### Computed density of states near the Fermi level, work function and net spin moment per atom across films with (10-10) faces

The table below lists density of states near the Fermi level, work function and net spin moment per atom for 6 films with (10-10) faces, all calculated with r2SCAN+rVV10 in VASP. The crystal structures had been relaxed with PBEsol before these calculations.

| crystal | crystal structure | film | DOS within 0.2 eV of the Fermi level (states/eV per atom) | work function (eV) | net moment per atom (μB) |
|---|---|---|---|---|---|
| CrSb(10-10) | NiAs type | 10.3 Å | 0.3 | 5.1 | 1.5 |
| Cr3Te2Se(10-10) | – | 10 Å, Se at the surface | 0.3 | 4.7 | 2.0 |
| CrTe(10-10) | – | 10 Å, Te at the surface | 0.3 | 4.6 | 2.0 |
| Cr3Te2S(10-10) | – | 10 Å, S at the surface | 0.3 | 4.7 | 2.0 |
| FePd(10-10) | NiAs type | 7.0 Å | 0.7 | 4.9 | 1.7 |
| Ni(10-10) | hcp | 4.2 Å | 1.3 | 5.0 | 0.8 |

Averaged over the 3 crystals that contain tellurium, the net spin moment per atom is 2.0 μB, compared with 1.3 μB for the rest. Crystals with a larger work function mostly have a smaller net spin moment per atom, though not in every case. Not every crystal follows the trend. For CrSb(10-10) the work function is 5.1 eV, larger than the 5.0 eV of Ni(10-10), and still its net spin moment per atom (1.5 μB) is larger than that of Ni(10-10) (0.8 μB).